For 6 crystals that contain germanium, we calculated the effective hole mass and band gap with LAK in VASP, and the results are gathered in the table below. We take the crystal structures as relaxed earlier with PBEsol. We should keep in mind that the mean atomic mass comes from the formula alone, not from the calculations.

| crystal | structure | hole mass (mₑ) | band gap (eV) | mean atomic mass (u) |
|---|---|---|---|---|
| Ti2GeO6 | C222 | 2.286 | 4.42 | 29.37 |
| MgGePN | P3m1 | 0.397 | 2.01 | 35.48 |
| HfSi2GeO8 | I-4m2 | 2.140 | 2.49 | 36.27 |
| Zr3GeO8 | P-4m2 | 1.405 | 1.75 | 39.52 |
| Mg6SiGeSn | Imm2 | 0.214 | 0.48 | 40.58 |
| Au2GeO2 | C2/c | 0.455 | 1.24 | 99.71 |

Crystals with a higher mean atomic mass mostly have a smaller band gap, although this is a tendency rather than a strict rule. Compare HfSi2GeO8 with MgGePN. Although the mean atomic mass of HfSi2GeO8 (36.27 u) is higher than that of MgGePN (35.48 u), the band gap of HfSi2GeO8 (2.49 eV) is larger than that of MgGePN (2.01 eV). The largest band gap in the table belongs to Ti2GeO6 (4.42 eV). The smallest band gap belongs to Mg6SiGeSn (0.48 eV).